The table lists the maximum atomic spin moment, lattice parameter c, volume per atom and band gap on the k-point mesh of 19 crystals of space group P-31c that contain fluorine, calculated with PBE+U in VASP 6.6.1. Gaps under 0.1 eV are given as zero.

```
crystal	max. spin moment of an atom (μB)	c (Å)	volume per atom (Å³)	gap on the k-point mesh (eV)
SrNiAgF6	1.83	10.347	15.63	0.0
CdNiCuF6	1.84	9.702	13.07	0.0
GaTlNiF6	1.86	8.973	13.74	3.8
LiVHgF6	1.88	9.948	13.37	1.5
LiVCdF6	1.89	9.727	12.83	2.6
BaVAgF6	1.90	10.596	18.01	2.5
LiCdNiF6	2.33	9.636	12.31	2.3
NaMgNiF6	2.33	8.838	11.69	2.1
NaCaNiF6	2.34	9.513	13.68	2.4
NaSrNiF6	2.34	10.084	15.04	2.6
ZnTlCoF6	2.80	9.040	13.68	0.0
CrAgPbF6	2.92	9.944	16.46	2.6
CaCrCuF6	2.95	9.700	13.88	0.5
SrCrCuF6	2.96	10.230	15.20	0.6
CaCoAgF6	3.24	9.383	14.58	0.4
SrMgFeF6	3.78	10.379	14.74	3.7
FeAgHgF6	4.41	9.690	14.88	1.0
MnCoCuF6	4.61	9.291	12.33	0.0
MnCuHgF6	4.63	9.815	14.29	0.0
```

No consistent tendency linking the maximum atomic spin moment to the band gap on the k-point mesh is observed in the table.

Calculations of this kind do not show whether all of these crystals can be made, and some of them exist only on paper.